The table contains 16 crystals of four elements together with their maximum zone-centre phonon frequency without LO shift, density and volume per atom, which were calculated with r2SCAN in the unnamed code.

| crystal | structure | max. phonon at Γ, no LO shift (cm⁻¹) | density (g/cm³) | volume per atom (Å³) |
|---|---|---|---|---|
| AlCuC2O6 | R-3 | 1433.00 | 3.846 | 9.089 |
| AlNiBN | P4/nmm | 1409.71 | 4.959 | 9.250 |
| La2MnCoO6 | R-3 | 635.50 | 6.980 | 11.601 |
| Sr3MgNb2O9 | P-3m1 | 853.52 | 5.316 | 12.848 |
| CuAgIrRu | P3m1 | 254.03 | 13.557 | 14.230 |
| Ba2YNbO6 | Fm-3m | 808.19 | 6.060 | 15.138 |
| Al2Cu2SeS3 | C2 | 436.64 | 3.868 | 19.116 |
| Mg6Zn2GaN | P4/mmm | 658.07 | 2.974 | 20.122 |
| BeCdSeS | Pmm2 | 510.03 | 4.627 | 20.858 |
| CsLiMoO4 | F-43m | 961.84 | 3.342 | 21.279 |
| ZnCu2PbSe4 | I-4 | 200.25 | 6.210 | 23.916 |
| Ga6Sb3AsP2 | Pmm2 | 338.01 | 5.146 | 24.753 |
| AlGa2SbAs2 | Imm2 | 361.57 | 4.883 | 24.829 |
| CdSnAsP | I2_12_12_1 | 323.76 | 5.204 | 26.884 |
| Hg5TeSeS3 | R3m | 268.57 | 7.604 | 28.513 |
| Cs4TiGeCl12 | R-3m | 355.46 | 3.237 | 30.705 |

Of all the crystals in the table, AlCuC2O6 had the highest maximum zone-centre phonon frequency without LO shift (1433.00 cm⁻¹), and ZnCu2PbSe4 had the lowest maximum zone-centre phonon frequency without LO shift (200.25 cm⁻¹). When the crystals were compared, those with a larger volume per atom mostly had a lower maximum zone-centre phonon frequency without LO shift. CsLiMoO4 and CuAgIrRu went against this. With 21.279 Å³, CsLiMoO4 had a larger volume per atom than CuAgIrRu, which had 14.230 Å³. Even so, the maximum zone-centre phonon frequency without LO shift of CsLiMoO4, 961.84 cm⁻¹, was higher than that of CuAgIrRu, 254.03 cm⁻¹. For the 5 crystals that contain oxygen, the mean maximum zone-centre phonon frequency without LO shift came to 938.41 cm⁻¹, compared with 465.10 cm⁻¹ for all the others.